**Calculated mean nearest-neighbour distance and density for a set of crystals of space group P4_2/mnm**

Listed below are 9 crystals of space group P4_2/mnm together with their mean nearest-neighbour distance and density. These quantities were computed with MACE-MPA-0, and the calculations were run in MACE 0.3.16. Unlike the other quantities, the mean atomic mass is determined by the formula alone and was not calculated.

```
crystal  mean nearest-neighbour distance (Å)  density (g/cm³)  mean atomic mass (u)
CoP2O6                                  1.72            4.637                    24
MgO                                     1.97            2.635                    20
CuF2                                    2.03            4.787                    34
CdO                                     2.20            5.963                    64
K3PtO2                                  2.33            4.167                    57
Ga3Co                                   2.36            7.110                    67
WS2                                     2.38            7.564                    83
Ga3Os                                   2.47            9.120                   100
Cs3PtO2                                 2.47            5.935                   104
```

The table shows a tendency for the mean atomic mass to increase along with the mean nearest-neighbour distance, such that crystals with a larger mean nearest-neighbour distance mostly have a higher mean atomic mass. MgO and CoP2O6 do not follow the tendency. The mean nearest-neighbour distance is 1.97 Å for MgO and 1.72 Å for CoP2O6, so larger for MgO, while the mean atomic mass of MgO (20 u) is lower than that of CoP2O6 (24 u).